## How crystals that contain lanthanum compare: minimum direct gaps

Below are calculated minimum direct gaps for 9 crystals that contain lanthanum. The calculations used WC and ran in FLEUR. The crystal structures were relaxed beforehand with a different method, PBEsol. The mean atomic mass is simply worked out from the chemical formula, not from the calculations.

```json
[
  {"crystal": "LaYAl2O6", "structure": "I-42m", "minimum direct gap (eV)": 3.6, "mean atomic mass (u)": 37.78},
  {"crystal": "La2LuYO6", "structure": "Pm", "minimum direct gap (eV)": 3.7, "mean atomic mass (u)": 63.77},
  {"crystal": "La2YScO6", "structure": "Amm2", "minimum direct gap (eV)": 3.6, "mean atomic mass (u)": 50.77},
  {"crystal": "La4Y2O9", "structure": "R3", "minimum direct gap (eV)": 4.0, "mean atomic mass (u)": 58.50},
  {"crystal": "La2Se3", "structure": "P-3m1", "minimum direct gap (eV)": 1.7, "mean atomic mass (u)": 102.95},
  {"crystal": "La2YAlO6", "structure": "P3m1", "minimum direct gap (eV)": 2.9, "mean atomic mass (u)": 48.97},
  {"crystal": "LaLuF6", "structure": "P2/m", "minimum direct gap (eV)": 6.5, "mean atomic mass (u)": 53.48},
  {"crystal": "LaScO3", "structure": "cubic perovskite", "minimum direct gap (eV)": 2.8, "mean atomic mass (u)": 46.37},
  {"crystal": "La2YAlO6", "structure": "Amm2", "minimum direct gap (eV)": 3.1, "mean atomic mass (u)": 48.97}
]
```

The minimum direct gap ranges from 1.7 eV for La2Se3 up to 6.5 eV for LaLuF6. There is no obvious pattern between the mean atomic mass and the minimum direct gap in these data.